The following table gives density, band gap and mean nearest-neighbour distance for 18 crystals that contain selenium, as calculated by SIESTA at the PBEsol+D3 level. The column for mean atomic mass is computed from the formula alone.

```json
[
  {"crystal": "Mg4Se3O", "structure": "Pm-3m", "density (g/cm³)": 4.0, "band gap (eV)": 1.47, "mean atomic mass (u)": 43.8, "mean nearest-neighbour distance (Å)": 2.6209},
  {"crystal": "MgSe", "structure": "zinc blende", "density (g/cm³)": 3.3, "band gap (eV)": 2.72, "mean atomic mass (u)": 51.6, "mean nearest-neighbour distance (Å)": 2.5639},
  {"crystal": "AlCuSe2", "structure": "I-42d", "density (g/cm³)": 4.9, "band gap (eV)": 1.27, "mean atomic mass (u)": 62.1, "mean nearest-neighbour distance (Å)": 2.3896},
  {"crystal": "Mg3CdSe4", "structure": "Amm2", "density (g/cm³)": 3.8, "band gap (eV)": 1.92, "mean atomic mass (u)": 62.7, "mean nearest-neighbour distance (Å)": 2.5538},
  {"crystal": "Al2TeSe", "structure": "R3m", "density (g/cm³)": 3.9, "band gap (eV)": 0.90, "mean atomic mass (u)": 65.1, "mean nearest-neighbour distance (Å)": 2.5512},
  {"crystal": "Zn4CdSe4S", "structure": "Imm2", "density (g/cm³)": 5.3, "band gap (eV)": 1.32, "mean atomic mass (u)": 72.2, "mean nearest-neighbour distance (Å)": 2.4250},
  {"crystal": "ZnCd5SeS5", "structure": "P31m", "density (g/cm³)": 5.0, "band gap (eV)": 1.29, "mean atomic mass (u)": 72.2, "mean nearest-neighbour distance (Å)": 2.4371},
  {"crystal": "AlAgSe2", "structure": "R-3m", "density (g/cm³)": 5.4, "band gap (eV)": 0.80, "mean atomic mass (u)": 73.2, "mean nearest-neighbour distance (Å)": 2.4795},
  {"crystal": "Na2Ag2TeSe", "structure": "P4mm", "density (g/cm³)": 5.8, "band gap (eV)": 0.21, "mean atomic mass (u)": 78.0, "mean nearest-neighbour distance (Å)": 2.8671},
  {"crystal": "MgCd2Se3", "structure": "P3m1", "density (g/cm³)": 5.0, "band gap (eV)": 1.16, "mean atomic mass (u)": 81.0, "mean nearest-neighbour distance (Å)": 2.5880},
  {"crystal": "Cd5Se2S3", "structure": "R3m", "density (g/cm³)": 5.3, "band gap (eV)": 0.78, "mean atomic mass (u)": 81.6, "mean nearest-neighbour distance (Å)": 2.5408},
  {"crystal": "Sn4Te3SeS4", "structure": "P3m1", "density (g/cm³)": 5.9, "band gap (eV)": 0.00, "mean atomic mass (u)": 88.7, "mean nearest-neighbour distance (Å)": 2.7293},
  {"crystal": "In4Se3S", "structure": "R3m", "density (g/cm³)": 5.4, "band gap (eV)": 0.31, "mean atomic mass (u)": 91.0, "mean nearest-neighbour distance (Å)": 2.6276},
  {"crystal": "SnSe2", "structure": "CdI2 type", "density (g/cm³)": 6.0, "band gap (eV)": 0.15, "mean atomic mass (u)": 92.2, "mean nearest-neighbour distance (Å)": 2.7415},
  {"crystal": "CdSe", "structure": "zinc blende", "density (g/cm³)": 5.8, "band gap (eV)": 0.70, "mean atomic mass (u)": 95.7, "mean nearest-neighbour distance (Å)": 2.6157},
  {"crystal": "GaAgTeSe", "structure": "I2_12_12_1", "density (g/cm³)": 6.0, "band gap (eV)": 0.41, "mean atomic mass (u)": 96.0, "mean nearest-neighbour distance (Å)": 2.5273},
  {"crystal": "Cd2HgSe2S", "structure": "I-4m2", "density (g/cm³)": 6.4, "band gap (eV)": 0.25, "mean atomic mass (u)": 102.6, "mean nearest-neighbour distance (Å)": 2.5665},
  {"crystal": "InSbTeSe2", "structure": "R3m", "density (g/cm³)": 6.5, "band gap (eV)": 0.21, "mean atomic mass (u)": 104.4, "mean nearest-neighbour distance (Å)": 2.8233}
]
```

A higher density mostly goes with a smaller band gap. Zn4CdSe4S departs from the tendency relative to Al2TeSe: density 5.3 g/cm³ against 3.9 g/cm³, band gap 1.32 eV against 0.90 eV. Its band gap is thus larger although its density is higher. The 4 crystals that contain magnesium have a mean band gap of 1.82 eV. For the others, the mean is 0.61 eV.

Band gaps calculated with PBEsol+D3 are usually smaller than measured ones.